This table covers 12 crystals of space group Cm. Their effective electron mass, effective hole mass and volume per atom were calculated with PBE using the unnamed plane-wave code.

| crystal | electron mass (mₑ) | hole mass (mₑ) | volume per atom (Å³) |
|---|---|---|---|
| MgCd4Te4S | 0.092 | 0.22 | 33.584 |
| AlGa2In3P6 | 0.100 | 0.22 | 23.537 |
| Al6Sb3AsP2 | 0.127 | 0.21 | 25.716 |
| Mg2ZnCdSe4 | 0.141 | 0.43 | 26.754 |
| AlGaIn2Se6 | 0.154 | 0.92 | 25.353 |
| AlGa4InN6 | 0.159 | 0.43 | 12.201 |
| Al6SbAs3P2 | 0.176 | 0.29 | 23.547 |
| Al2GaInN4 | 0.194 | 0.64 | 12.179 |
| AlGa3SbAsP2 | 0.197 | 0.15 | 23.622 |
| GaAl3N4 | 0.265 | 0.65 | 10.923 |
| Zn4CdGeO6 | 0.788 | 2.39 | 13.612 |
| Sc2Al3BN6 | 0.807 | 2.64 | 10.914 |

In this set the volume per atom is largest for MgCd4Te4S (33.584 Å³) and smallest for Sc2Al3BN6 (10.914 Å³). Crystals with a larger volume per atom tend to have a smaller effective electron mass. Compared with AlGa2In3P6, AlGaIn2Se6 has a larger volume per atom, 25.353 Å³ against 23.537 Å³. Even so, its effective electron mass of 0.154 mₑ is larger than that of AlGa2In3P6, 0.100 mₑ. Also at odds with the tendency is AlGa3SbAsP2 relative to AlGa4InN6. Its volume per atom (23.622 Å³) is larger than that of AlGa4InN6 (12.201 Å³), and still its effective electron mass (0.197 mₑ) is larger than the value for AlGa4InN6 (0.159 mₑ). Among the 4 crystals that contain nitrogen, the volume per atom averages 11.554 Å³. The remaining crystals average 24.466 Å³. With PBE, volumes tend to come out slightly above measured values, and densities slightly below.